# Calculated mean nearest-neighbour distance, band gap, ionisation energy and electron affinity for films that contain sodium

This report covers 16 films that contain sodium. Their mean nearest-neighbour distance, band gap, ionisation energy and electron affinity were obtained from PBE calculations carried out with SIESTA.

| crystal | crystal structure | film | mean nearest-neighbour distance (Å) | band gap (eV) | ionisation energy (eV) | electron affinity (eV) |
|---|---|---|---|---|---|---|
| Na2O(111) | antifluorite | 16.0 Å | 2.43 | 1.74 | 2.8 | 1.0 |
| K4Na2Te3(110) | – | 8 Å, K at the surface | 3.23 | 2.13 | 3.2 | 1.1 |
| Na2S(110) | antifluorite | 9.3 Å | 2.79 | 2.32 | 4.2 | 1.9 |
| NaBiTe2(11-20) | R-3m | 6.8 Å | 3.15 | 0.35 | 4.3 | 3.9 |
| NaLuO2(001) | I4_1/amd | 5.0 Å | 2.22 | 3.08 | 4.3 | 1.3 |
| Na2Te(110) | – | 8 Å, Na at the surface | 3.10 | 1.99 | 4.3 | 2.4 |
| Na2Se(110) | antifluorite | 14.5 Å | 2.92 | 2.00 | 4.4 | 2.4 |
| NaBeAs(11-20) | P6_3/mmc | 7.6 Å | 2.37 | 1.60 | 4.4 | 2.8 |
| Na2HgO2(110) | I4/mmm | 9.8 Å | 2.15 | 1.74 | 4.5 | 2.8 |
| Na2Li4Te3(110) | – | 8 Å, Li at the surface | 3.02 | 2.04 | 4.9 | 2.8 |
| NaLiSe(110) | – | 10 Å, Li at the surface | 2.76 | 2.27 | 5.0 | 2.8 |
| Na2Ag4Te3(110) | – | 8 Å, Ag at the surface | 2.93 | 0.45 | 5.2 | 4.8 |
| NaAgSe(110) | – | 10 Å, Ag at the surface | 2.81 | 0.73 | 5.5 | 4.7 |
| Na5Br4Cl(100) | I4/mmm | 8.4 Å | 2.86 | 3.78 | 5.7 | 1.9 |
| NaBr(110) | rock salt | 8.5 Å | 2.90 | 3.82 | 5.8 | 2.0 |
| K2NaF3(110) | – | 11 Å, Na at the surface | 2.49 | 4.66 | 5.9 | 1.3 |

Knowing the electron affinity of a crystal in this table tells you little about its mean nearest-neighbour distance. The mean nearest-neighbour distance spans the range from 2.15 Å for Na2HgO2(110) to 3.23 Å for K4Na2Te3(110).